## Minimum direct gaps across crystals of space group P3m1

Below are minimum direct gaps of 9 crystals of space group P3m1, calculated with SCAN using VASP. All structures had been relaxed with rev-vdW-DF2 before these runs. Mean atomic masses are from the formulas, not from the runs.

| crystal | minimum direct gap (eV) | mean atomic mass (u) |
|---|---|---|
| AlBN2 | 3.24 | 16.5 |
| ScGe2SbS5 | 0.93 | 52.5 |
| Zr3Se2S4 | 1.31 | 62.2 |
| WMo2Se2S4 | 0.96 | 73.5 |
| ScGe2SbSe5 | 0.75 | 78.5 |
| GaGe2BiSe5 | 0.50 | 91.0 |
| Hf3Se2S4 | 1.61 | 91.3 |
| ScGe2SbTe5 | 0.37 | 105.6 |
| PbIBr | 2.66 | 138.0 |

At 3.24 eV, the minimum direct gap of AlBN2 is the largest here. The minimum direct gap of ScGe2SbTe5, 0.37 eV, is the smallest. The minimum direct gap says little about the mean atomic mass here. For the 4 entries that contain germanium, the minimum direct gap averages 0.64 eV. The remaining ones average 1.96 eV.